## Calculated density of states near the Fermi level, work function and mean nearest-neighbour distance for films with (0001) faces

The table below lists density of states near the Fermi level, work function and mean nearest-neighbour distance for 6 films with (0001) faces. All values are calculated, using r2SCAN+SOC in the unnamed plane-wave code.

```
crystal,crystal structure,film,DOS within 0.2 eV of the Fermi level (states/eV per atom),work function (eV),mean nearest-neighbour distance (Å)
Li2AuP(0001),P6_3/mmc,11.7 Å,0.08,1.7,2.5063
Ag(0001),–,"7 Å, Ag at the surface",0.28,4.5,2.8521
Cu2Ag(0001),–,"7 Å, Cu at the surface",0.34,4.5,2.6765
Ag3Au2(0001),R-3m,11.8 Å,0.28,4.6,2.8933
AgAu2(0001),–,"7 Å, Au at the surface",0.30,4.9,2.8521
AgPd2(0001),–,"7 Å, Pd at the surface",0.72,5.3,2.8126
```

If you sort by density of states near the Fermi level, the work function mostly rises along with it. A higher density of states near the Fermi level tends to mean a larger work function. It doesn't hold for every pair. Cu2Ag(0001) has a density of states near the Fermi level of 0.34 states/eV per atom and Ag3Au2(0001) one of 0.28 states/eV per atom. Still, the work function of Cu2Ag(0001) (4.5 eV) is smaller than that of Ag3Au2(0001) (4.6 eV).